The following table gathers calculated formation energy, band gap and mean nearest-neighbour distance for 14 crystals that contain magnesium. The calculations were performed in CP2K 2026.2 at the PBE+D3(BJ) level.

```
crystal                formation energy (eV/atom)  band gap (eV)  mean nearest-neighbour distance (Å)
LiMg (WC type)                             -0.054            0.0                                3.049
CaMg (Imma)                                -0.006            0.0                                3.462
MgZn3Cd3Se7 (R3m)                          -0.661            0.8                                2.512
BaMg2P2 (P-3m1)                            -0.942            1.4                                2.747
MgB2H8 (P-3m1)                             -0.095            4.6                                1.273
MgB2F8 (P-3m1)                             -2.957            8.0                                1.463
MgInSe2I (P2/m)                            -0.657            0.5                                2.702
MgAg (CsCl type)                           -0.232            0.0                                2.848
MgZn5O6 (P3m1)                             -1.617            1.0                                1.992
LiMgSn (half-Heusler)                      -0.115            0.0                                2.760
MgSiN2 (P-6m2)                              0.450            0.0                                1.870
MgZn2CdO4 (Cm)                             -1.591            0.7                                2.018
MgSiN2 (Pna2_1)                            -1.288            4.1                                1.828
CaMg2 (P6_3/mmc)                           -0.156            0.0                                3.215
```

There is a general tendency for the band gap to be smaller in those crystals whose mean nearest-neighbour distance is larger. Compare BaMg2P2 with MgSiN2 (P-6m2): the mean nearest-neighbour distance is larger for BaMg2P2 (2.747 Å, against 1.870 Å), whereas the band gap is larger (1.4 eV, against 0.0 eV).

With PBE+D3(BJ), calculated band gaps tend to fall below the measured values.